This table collects 18 films that contain gallium together with their ionisation energy, band gap and electron affinity. The values come from calculations with PBE0@PBE, run in GPAW. Before these calculations, the crystal structures had been relaxed with a different method, r2SCAN.

```
crystal            crystal structure    film  ionisation energy (eV)  band gap (eV)  electron affinity (eV)
GaB2As3(100)                    Imm2   5.4 Å                     6.0           1.22                    4.79
AlGaInAs3(010)                  Imm2   6.2 Å                     5.8           1.58                    4.18
CaGaGeH(11-20)                  P3m1   4.2 Å                     4.5           1.68                    2.81
Al4GaSb5(010)                   Imm2  10.9 Å                     5.4           1.82                    3.61
GaInP2(11-20)                    R3m   6.0 Å                     6.1           1.86                    4.20
AlGaIn2P4(010)                    Cm   6.1 Å                     6.2           1.95                    4.23
Al2GaAs3(11-20)                 P3m1  10.1 Å                     6.0           2.10                    3.87
Ga3As2P(100)                   I-4m2  10.0 Å                     5.8           2.15                    3.61
AlGaIn4N6(010)                    Cm  15.3 Å                     6.3           2.29                    4.03
Al2GaInSbAs3(010)                 Cm   8.3 Å                     5.7           2.31                    3.43
Ga2SeS(100)                   Pmn2_1   9.3 Å                     6.0           2.52                    3.48
GaAs(11-20)                 wurtzite   8.1 Å                     5.9           2.75                    3.15
Al2GaInN4(010)                    Cm   4.8 Å                     6.5           2.95                    3.54
GaN(110)                 zinc blende   8.0 Å                     7.0           3.43                    3.52
AlGaInN3(001)                   P2_1   9.8 Å                     7.3           3.48                    3.82
AgGaS2(110)                    I-42d  10.0 Å                     7.2           3.56                    3.64
AlGa4InN6(010)                    Cm   9.8 Å                     7.2           3.58                    3.61
Ga3AlN4(010)                      Cm   7.9 Å                     7.0           3.90                    3.06
```

- Of all the crystals in the table, Ga3AlN4(010) has the largest band gap, 3.90 eV, and GaB2As3(100) has the smallest, 1.22 eV.
- Crystals with a higher ionisation energy mostly have a larger band gap as well.
- GaB2As3(100) and Al2GaInSbAs3(010) go against this. With 6.0 eV, GaB2As3(100) has the higher ionisation energy (for Al2GaInSbAs3(010) it is 5.7 eV), but the band gap of GaB2As3(100), 1.22 eV, is smaller than that of Al2GaInSbAs3(010), 2.31 eV.
- The 6 crystals that contain nitrogen have a mean band gap of 3.27 eV. For the others, the mean is 2.12 eV.